Crystals of space group C2/m: density and mean nearest-neighbour distance

The table below gives density and mean nearest-neighbour distance for 8 crystals of space group C2/m, calculated with SevenNet-0+D3(BJ) using SevenNet. Keep in mind that the mean atomic mass is fixed by the formula alone and is not a calculated result.

| crystal | density (g/cm³) | mean nearest-neighbour distance (Å) | mean atomic mass (u) |
|---|---|---|---|
| BiSbTe3 | 7.3 | 3.04 | 142.7 |
| Zr2Cd2P3Cl3 | 4.7 | 2.57 | 60.7 |
| Sr2ZrSnO6 | 5.8 | 2.17 | 48.1 |
| Sr2HfSnO6 | 6.9 | 2.16 | 56.8 |
| Sr2TiSnO6 | 5.7 | 2.09 | 43.8 |
| YIn2Cu3O6 | 5.8 | 1.93 | 50.4 |
| Na2Nb4O11 | 3.9 | 1.92 | 34.9 |
| GaAl3N4 | 4.3 | 1.89 | 25.8 |

Across the table, a higher mean atomic mass tends to go with a larger mean nearest-neighbour distance. Compare Sr2HfSnO6 with Sr2ZrSnO6. Although Sr2HfSnO6 has the higher mean atomic mass (56.8 u, against 48.1 u), its mean nearest-neighbour distance of 2.16 Å is smaller than the 2.17 Å of Sr2ZrSnO6. Moving one element down a group of the periodic table gives Sr2TiSnO6 2.09 Å, Sr2ZrSnO6 2.17 Å, Sr2HfSnO6 2.16 Å. Here the mean nearest-neighbour distance shows no steady trend.